### Computed Fermi velocity, maximum zone-centre phonon frequency without LO shift and density of states near the Fermi level for crystals of two elements

The table lists the Fermi velocity, maximum zone-centre phonon frequency without LO shift and density of states near the Fermi level of 10 crystals of two elements, all calculated with revPBE in SIESTA.

| crystal | structure | mean Fermi velocity (×10⁵ m/s) | max. phonon at Γ, no LO shift (cm⁻¹) | DOS within 0.2 eV of the Fermi level (states/eV per atom) |
|---|---|---|---|---|
| TiAl | P4/mmm | 3.7 | 302 | 0.909 |
| NbV | CsCl type | 3.8 | 231 | 1.907 |
| HfIr3 | Cu3Au type | 4.8 | 174 | 0.735 |
| NbRe2 | CdI2 type | 5.1 | 215 | 0.844 |
| AlRu | CsCl type | 5.3 | 309 | 0.830 |
| AlRh | CsCl type | 5.4 | 277 | 0.296 |
| LiAl | Fd-3m | 5.5 | 382 | 0.184 |
| MoP | WC type | 5.9 | 396 | 0.412 |
| AlCu | CsCl type | 9.1 | 252 | 0.356 |
| HfN | rock salt | 10.7 | 469 | 0.314 |

Of all entries, HfN shows the highest Fermi velocity and TiAl the lowest, with 10.7 ×10⁵ m/s and 3.7 ×10⁵ m/s respectively. Where the density of states near the Fermi level is higher, the Fermi velocity is usually lower. Compare MoP and AlRh. Although the density of states near the Fermi level of MoP is higher (0.412 states/eV per atom against 0.296 states/eV per atom), its Fermi velocity (5.9 ×10⁵ m/s) is higher than the 5.4 ×10⁵ m/s of AlRh.